### Data: minimum direct gap, ionisation energy and electron affinity of films that contain zinc

The table lists minimum direct gap, ionisation energy and electron affinity for 7 films that contain zinc, calculated with HSE06+D3(BJ) in VASP. Before these calculations, all structures had been relaxed with r2SCAN.

```
crystal,crystal structure,film,minimum direct gap (eV),ionisation energy (eV),electron affinity (eV)
ZnPbO2(010),P2_1/m,5.5 Å,3.8,5.8,2.173
ZnSe(11-20),wurtzite,8.1 Å,3.2,6.5,3.261
InGaZnO4(11-20),R3m,8.3 Å,3.1,7.1,4.158
MgZnO2(10-10),R-3m,3.5 Å,2.9,6.4,3.472
ZnHgTeS(11-20),P3m1,4.3 Å,2.9,6.3,3.379
ZnHgTeSe(11-20),P3m1,4.3 Å,2.8,6.2,3.407
ZnCdO2(11-20),P3m1,10.1 Å,2.0,6.6,4.580
```

InGaZnO4(11-20) has the highest ionisation energy in the table (7.1 eV), ZnPbO2(010) the lowest (5.8 eV). In most cases, the larger the electron affinity, the higher the ionisation energy. Compare ZnHgTeSe(11-20) and ZnSe(11-20): electron affinity 3.407 eV against 3.261 eV, ionisation energy 6.2 eV against 6.5 eV. Here the larger electron affinity comes with an ionisation energy that is lower.